The table below lists the surface energy, minimum direct gap, ionisation energy and electron affinity of 9 films with (11-20) faces, as calculated with PBEsol+D3(BJ) in SIESTA.

```
crystal,crystal structure,film,surface energy (J/m²),minimum direct gap (eV),ionisation energy (eV),electron affinity (eV)
MgZnO2(11-20),P3m1,6.5 Å,1.75,2.3,5.7,3.3
Sr2IN(11-20),R-3m,5.9 Å,1.02,0.5,2.3,1.8
AlInP2(11-20),R3m,4.0 Å,0.92,2.1,5.6,3.7
LaAgF4(11-20),R-3m,6.2 Å,0.80,2.9,5.1,2.3
MgHgS2(11-20),R3m,6.1 Å,0.74,2.0,5.8,3.8
KBiS2(11-20),R-3m,8.3 Å,0.71,2.0,4.4,2.5
ZnCdSe2(11-20),R3m,6.2 Å,0.68,1.9,5.6,3.7
CdZnS2(11-20),P3m1,7.9 Å,0.66,2.4,6.3,3.9
Cd2HgS3(11-20),P3m1,4.1 Å,0.59,2.0,5.7,3.7
```

In general, a higher ionisation energy goes along with a larger electron affinity in these crystals, with some exceptions. A counterexample appears with MgZnO2(11-20) and AlInP2(11-20): with 5.7 eV against 5.6 eV, MgZnO2(11-20) has the higher ionisation energy, and still its electron affinity is smaller, at 3.3 eV compared with 3.7 eV. Among all entries, CdZnS2(11-20) shows the highest ionisation energy and Sr2IN(11-20) the lowest ionisation energy, with values of 6.3 eV and 2.3 eV respectively.